Listed below are the maximum atomic spin moment and gap between filled and empty levels of 9 point defects in crystals that contain nitrogen, as calculated in CP2K with PBE.

```
crystal     crystal structure                                      defect  max. spin moment of an atom (μB)  gap between filled and empty levels (eV)
Zr3N4                   Fd-3m                                    16.7% Al                               0.2                                     0.000
ScAl2Ga3N6               P31m                                    16.7% Pb                               0.2                                     0.000
Al3Ga2InN6                 Cm  Ga vacancy (site 2 of 2), cell of 35 atoms                               0.7                                     0.039
Si2N2O                 Cmc2_1                                    12.5% Bi                               0.3                                     0.409
Ge3N4                   I-43d                Ge vacancy, cell of 27 atoms                               0.8                                     0.212
Si3N4                   I-43d                 N vacancy, cell of 27 atoms                               0.3                                     0.000
InAlN2                     Cm                                    16.7% Cd                               0.3                                     0.000
SiGeN2O                  P2_1                                     12.5% S                               0.6                                     0.455
Si3GeSn2N8                 Pm                                     6.25% C                               0.9                                     0.782
```

Among the 3 crystals that contain germanium, the gap between filled and empty levels averages 0.483 eV, whereas the remaining crystals average 0.075 eV. Crystals with a larger maximum atomic spin moment tend to have a larger gap between filled and empty levels as well, although the relation is not strict. The tendency does not hold for the Ga vacancy in Al3Ga2InN6 and Si2N2O with 12.5% Bi. The maximum atomic spin moment is 0.7 μB for the Ga vacancy in Al3Ga2InN6 and 0.3 μB for Si2N2O with 12.5% Bi, but the gap between filled and empty levels of the Ga vacancy in Al3Ga2InN6, 0.039 eV, is smaller than the 0.409 eV of Si2N2O with 12.5% Bi.